## Mean nearest-neighbour distance and band gap in a set of crystals that contain oxygen

This table presents the mean nearest-neighbour distance and band gap of 14 crystals that contain oxygen. The values were computed with r2SCAN using GPAW 26.7.0.

```
crystal    structure  mean nearest-neighbour distance (Å)  band gap (eV)
MnFe2O4       spinel                                 1.99          0.000
SiPb3O8         Immm                                 1.94          0.000
LiAsO3           R-3                                 1.87          4.449
SrMgO2        P4/mmm                                 2.40          2.608
Ba2SO           Pmma                                 2.89          1.675
ZrHfO4         P-4m2                                 2.06          4.860
RbAlO2         Fd-3m                                 2.14          4.219
CuO             Cmce                                 1.97          0.000
Sr2TiRuO6     P4/mmm                                 2.11          0.000
LuPb2AsO6     P4/mmm                                 2.12          0.000
Ag2O           Pn-3m                                 2.06          0.234
MgZn2SnO4       C2/m                                 2.11          1.098
Ba3PtO4       I4/mmm                                 2.31          2.053
Bi2O3        P-42_1c                                 2.11          2.123
```

With mean nearest-neighbour distances of 2.14 Å and 2.11 Å, RbAlO2 and Bi2O3 are almost alike in this respect, whereas their band gaps, 4.219 eV and 2.123 eV, are clearly apart. No clear relation between the mean nearest-neighbour distance and the band gap appears in this table.